**Point defects in crystals that contain carbon: outward shift of the neighbours, maximum shift of a host atom, density of states near the Fermi level and defect formation energy**

For 10 point defects in crystals that contain carbon, outward shift of the neighbours, maximum shift of a host atom, density of states near the Fermi level and defect formation energy were calculated with PBEsol using GPAW 26.7.0. The results are given below.

| crystal | crystal structure | defect | mean outward shift of neighbours (Å) | max. shift of a host atom (Å) | DOS within 0.4 eV of the Fermi level (states/eV per atom) | defect formation energy (eV) |
|---|---|---|---|---|---|---|
| Si4Ge2SnC3 | P3m1 | Ge-on-C antisite (site 2 of 3), cell of 30 atoms | 0.332 | 0.524 | 0.16 | -0.361 |
| Si2GeC | P3m1 | Ge vacancy, +2% biaxial strain in the (0001) plane, cell of 35 atoms | 0.237 | 0.454 | 0.21 | 2.774 |
| WSiC2 | P3m1 | W vacancy (site 2 of 2), cell of 31 atoms | 0.098 | 0.161 | 0.30 | 2.834 |
| ZrTa2C3 | P2/m | Ta vacancy (site 1 of 3), cell of 23 atoms | 0.090 | 0.141 | 0.24 | 5.969 |
| Ti2Ta3C5 | C2/m | C vacancy (site 3 of 3), cell of 29 atoms | 0.084 | 0.088 | 0.30 | 0.661 |
| Zr2CS | P6_3/mmc | S vacancy, cell of 31 atoms | 0.007 | 0.026 | 0.27 | 4.337 |
| Si3GeC2 | Pmm2 | C vacancy (site 1 of 3), cell of 23 atoms | 0.001 | 0.504 | 0.18 | 1.931 |
| Ge3C | P3m1 | C vacancy (site 1 of 2), cell of 31 atoms | -0.167 | 0.559 | 0.19 | -0.476 |
| SiGe2C | Pmn2_1 | C vacancy, cell of 31 atoms | -0.176 | 0.323 | 0.29 | 1.413 |
| Ge7C | P-3m1 | Ge vacancy (site 5 of 7), cell of 47 atoms | -0.473 | 0.510 | 0.18 | 1.306 |

Crystals with a larger maximum shift of a host atom tend to have a lower defect formation energy. Compared with the C vacancy in Ti2Ta3C5, the Ge vacancy in Si2GeC has a larger maximum shift of a host atom (0.454 Å against 0.088 Å) but a higher defect formation energy (2.774 eV against 0.661 eV), contrary to the tendency. The mean defect formation energy is 1.098 eV among the 6 crystals that contain germanium and 3.450 eV among the rest.

All defects considered are neutral. Their energies are given for atoms exchanged with the pure elements.